# Films with (110) faces that contain arsenic: calculated mean nearest-neighbour distance and band gap

For 12 films with (110) faces that contain arsenic we collect here the mean nearest-neighbour distance and band gap, obtained from calculations with PBE in GPAW.

```
crystal	crystal structure	film	mean nearest-neighbour distance (Å)	band gap (eV)
MgSiAs2(110)	I-42d	6.3 Å	2.407	0.4
Al5As3N2(110)	–	10 Å, N at the surface	2.177	0.0
Na2LiGaAs2(110)	Cmce	9.2 Å	2.666	0.7
RuOsAs4(110)	P2/m	10.6 Å	2.426	0.0
Mg2As2O7(110)	C2/m	5.2 Å	1.772	3.2
AlAs(110)	zinc blende	16.2 Å	2.470	1.0
LaIr2As2(110)	P4/nmm	4.3 Å	2.497	0.0
Ga2SbAs(110)	–	8 Å, Sb at the surface	2.498	0.5
Li3As(110)	Fm-3m	10.8 Å	2.571	1.0
BAs(110)	zinc blende	8.5 Å	2.047	0.5
AlBAs2(110)	C2/m	7.0 Å	2.070	0.0
Al3As2P(110)	–	12 Å, P at the surface	2.414	0.9
```

The mean nearest-neighbour distance is largest for Na2LiGaAs2(110) (2.666 Å) and smallest for Mg2As2O7(110) (1.772 Å). Knowing the mean nearest-neighbour distance of a crystal here tells us little about its band gap, since the two do not appear to be related in any clear way.